Using Quantum ESPRESSO 7.5 with LDA, the surface energy and minimum direct gap of 10 films with (001) faces that contain oxygen were calculated, and they are listed in the following table.

```json
[
  {"crystal": "Al2O3(001)", "crystal structure": "C2/m", "film": "5.4 Å", "surface energy (J/m²)": 1.34, "minimum direct gap (eV)": 3.171},
  {"crystal": "LaYO3(001)", "crystal structure": "C2/m", "film": "22.9 Å", "surface energy (J/m²)": 0.93, "minimum direct gap (eV)": 3.671},
  {"crystal": "AlGaO3(001)", "crystal structure": "C2/m", "film": "22.0 Å", "surface energy (J/m²)": 2.38, "minimum direct gap (eV)": 1.838},
  {"crystal": "AgTcO4(001)", "crystal structure": "I4_1/a", "film": "8.3 Å", "surface energy (J/m²)": 0.39, "minimum direct gap (eV)": 1.045},
  {"crystal": "LaTaO4(001)", "crystal structure": "P2_1/c", "film": "11.4 Å", "surface energy (J/m²)": 1.15, "minimum direct gap (eV)": 3.894},
  {"crystal": "ZrSO(001)", "crystal structure": "P2_13", "film": "5.6 Å", "surface energy (J/m²)": 1.50, "minimum direct gap (eV)": 2.354},
  {"crystal": "TaNO(001)", "crystal structure": "P2_1/c", "film": "10.1 Å", "surface energy (J/m²)": 2.17, "minimum direct gap (eV)": 1.762},
  {"crystal": "WPbO4(001)", "crystal structure": "I4_1/a", "film": "11.6 Å", "surface energy (J/m²)": 0.41, "minimum direct gap (eV)": 2.770},
  {"crystal": "Hf3TiO8(001)", "crystal structure": "Immm", "film": "10.0 Å", "surface energy (J/m²)": 1.30, "minimum direct gap (eV)": 1.709},
  {"crystal": "MgSiO3(001)", "crystal structure": "Pnma", "film": "4.8 Å", "surface energy (J/m²)": 1.56, "minimum direct gap (eV)": 3.576}
]
```

LaTaO4(001) has the largest minimum direct gap in the table, 3.894 eV, and AgTcO4(001) has the smallest, 1.045 eV. In this table, the surface energy and the minimum direct gap show no clear relation.